## Calculated Poisson's ratio, formation energy and longitudinal speed of sound of crystals of two elements

Listed below are 9 crystals of two elements with their Poisson's ratio, formation energy and longitudinal speed of sound. All values were calculated with SevenNet-l3i5 in SevenNet 0.13.0.

| crystal | structure | Poisson's ratio | formation energy (eV/atom) | longitudinal speed of sound (km/s) |
|---|---|---|---|---|
| SiC | rock salt | 0.24 | 0.478 | 11.76 |
| Ni3Au | R-3m | 0.36 | 0.183 | 4.55 |
| CuIr | NiAs type | 0.36 | 0.126 | 4.64 |
| HfNb2 | cubic Laves | 0.48 | 0.078 | 3.80 |
| TaW | Cmmm | 0.39 | -0.082 | 4.32 |
| Li3Ag | P6_3/mmc | 0.35 | -0.156 | 3.43 |
| Cd7Pd3 | Im-3m | 0.42 | -0.226 | 3.04 |
| ScAg | CsCl type | 0.37 | -0.286 | 3.91 |
| Ta2As3 | C2/m | 0.32 | -0.452 | 3.96 |

- Of all crystals listed, SiC has the highest formation energy, at 0.478 eV/atom, and Ta2As3 the lowest, at -0.452 eV/atom.
- Where the formation energy is higher, the longitudinal speed of sound is mostly higher too.
- An exception is seen with Li3Ag and Ta2As3: Li3Ag has the higher formation energy (-0.156 eV/atom against -0.452 eV/atom), yet its longitudinal speed of sound (3.43 km/s) is lower than that of Ta2As3 (3.96 km/s).